# Values of change in volume per atom, maximum gap near the Fermi level and distance to the site's neighbours in point defects in crystals that contain titanium

For 12 point defects in crystals that contain titanium I have put together the change in volume per atom, maximum gap near the Fermi level and distance to the site's neighbours below. None of these numbers are measured. They come from PBEsol calculations run in VASP.

| crystal | crystal structure | defect | change in volume (%) | max. gap near the Fermi level (eV) | mean distance to neighbours (Å) |
|---|---|---|---|---|---|
| HfTiSn2S8 | C2/m | 12.5% N | -6.02 | 0.4 | 2.075 |
| Zr2TiPb3O9 | Pm | 11.1% P | 7.77 | 0.6 | 2.770 |
| TiSnO3 | P4mm | Ag-doped, cell of 30 atoms | -2.15 | 0.7 | 2.537 |
| TiGeO4 | Cmmm | Pd-doped, cell of 24 atoms | 1.30 | 0.9 | 1.974 |
| TiSiC2 | P6_3mc | Ta-doped, cell of 32 atoms | 0.64 | 1.1 | 2.032 |
| TiCoSb | half-Heusler | Te-doped, cell of 24 atoms | 0.07 | 1.1 | 2.498 |
| Zr2HfTiO8 | C222 | 12.5% N | 1.48 | 1.8 | 2.115 |
| BaTiO3 | cubic perovskite | Nb-doped, cell of 40 atoms | 1.01 | 1.8 | 1.997 |
| ZrTi2Pb3O9 | P4mm | Bi-doped, cell of 30 atoms | -0.05 | 1.9 | 2.329 |
| KLaTi2O6 | P4/mmm | 12.5% Sb | 1.46 | 2.1 | 1.967 |
| TiSi5N8 | Pm | O-doped, cell of 28 atoms | 0.51 | 2.2 | 1.821 |
| TiO2 | I4_1/amd | Ta-doped, cell of 30 atoms | 1.40 | 2.2 | 1.975 |

The maximum gap near the Fermi level does not follow the change in volume per atom in any obvious way in this set.